**Calculated longitudinal speed of sound, maximum zone-centre phonon frequency without LO shift and elastic constant C12 of crystals that contain calcium**

We collect here the longitudinal speed of sound, maximum zone-centre phonon frequency without LO shift and elastic constant C12 of 15 crystals that contain calcium. LDA calculations in CP2K provide every value.

<table>
<tr><th>crystal</th><th>structure</th><th>longitudinal speed of sound (km/s)</th><th>max. phonon at Γ, no LO shift (cm⁻¹)</th><th>C12 (GPa)</th></tr>
<tr><td>Ca3AsI3</td><td>Pm-3m</td><td>4.0</td><td>198.73</td><td>11.16</td></tr>
<tr><td>Ca3Al</td><td>Fm-3m</td><td>4.9</td><td>200.63</td><td>23.89</td></tr>
<tr><td>Rb2Ca2SbAs</td><td>P4mm</td><td>3.3</td><td>219.56</td><td>5.61</td></tr>
<tr><td>Ca2BiCl</td><td>P3m1</td><td>3.3</td><td>247.73</td><td>21.59</td></tr>
<tr><td>Ca3SbCl3</td><td>Pm-3m</td><td>5.0</td><td>274.55</td><td>10.58</td></tr>
<tr><td>CaCdHg6S8</td><td>P-42m</td><td>3.4</td><td>310.77</td><td>56.80</td></tr>
<tr><td>Ca4Bi2O</td><td>I4/mmm</td><td>4.2</td><td>352.24</td><td>25.68</td></tr>
<tr><td>Ca4Sb2O</td><td>I4/mmm</td><td>5.1</td><td>379.37</td><td>26.16</td></tr>
<tr><td>Ca6PbBiN2</td><td>Fm-3m</td><td>4.9</td><td>408.79</td><td>30.13</td></tr>
<tr><td>Ca6SnBiN2</td><td>Fm-3m</td><td>5.2</td><td>411.03</td><td>30.95</td></tr>
<tr><td>Ca6BiSbN2</td><td>Fm-3m</td><td>5.5</td><td>436.44</td><td>25.37</td></tr>
<tr><td>CaHgSO</td><td>P6_3mc</td><td>4.0</td><td>526.74</td><td>61.94</td></tr>
<tr><td>CaPbO3</td><td>R-3</td><td>5.2</td><td>557.05</td><td>115.77</td></tr>
<tr><td>CaIn2O4</td><td>spinel</td><td>5.8</td><td>596.98</td><td>125.94</td></tr>
<tr><td>CaB6</td><td>Pm-3m</td><td>10.3</td><td>1315.00</td><td>6.10</td></tr>
</table>

As a rule, the crystals with the higher longitudinal speed of sound also show the higher maximum zone-centre phonon frequency without LO shift. One exception involves Ca3SbCl3 and CaHgSO. Although Ca3SbCl3 has the higher longitudinal speed of sound, with 5.0 km/s against 4.0 km/s, its maximum zone-centre phonon frequency without LO shift of 274.55 cm⁻¹ is lower than that of CaHgSO, 526.74 cm⁻¹. A further exception involves Ca3Al and CaCdHg6S8. The longitudinal speed of sound of Ca3Al is higher than that of CaCdHg6S8 (4.9 km/s versus 3.4 km/s), but the maximum zone-centre phonon frequency without LO shift of Ca3Al, at 200.63 cm⁻¹, is lower than the 310.77 cm⁻¹ of CaCdHg6S8. The maximum zone-centre phonon frequency without LO shift ranges from 198.73 cm⁻¹ for Ca3AsI3 to 1315.00 cm⁻¹ for CaB6.

Calculations of this kind do not show whether all of these crystals can be made, and some of them exist only on paper.